The values in this table come from r2SCAN calculations in GPAW 26.7.0 and cover the band gap and minimum optical phonon frequency of 10 crystals of space group R3m.

| crystal | band gap (eV) | min. optical phonon at Γ (cm⁻¹) |
|---|---|---|
| Si2GeSn | 0.17 | 65.73 |
| ZnHgSe2 | 0.28 | 30.04 |
| Si6GeSn | 0.44 | 96.36 |
| AlGa3SbP3 | 0.90 | 85.90 |
| NbCu3Te3Se | 1.08 | 64.36 |
| NbAu3Te3Se | 1.13 | 34.74 |
| NbAg3Te3Se | 1.16 | 41.60 |
| ZnCdSe2 | 1.18 | 42.38 |
| ZnCdTeSe | 1.20 | 39.58 |
| Al2AsP | 1.74 | 96.12 |

Si6GeSn has the highest minimum optical phonon frequency in the table, at 96.36 cm⁻¹, and ZnHgSe2 the lowest, at 30.04 cm⁻¹. In this table, the minimum optical phonon frequency and the band gap show no clear relation.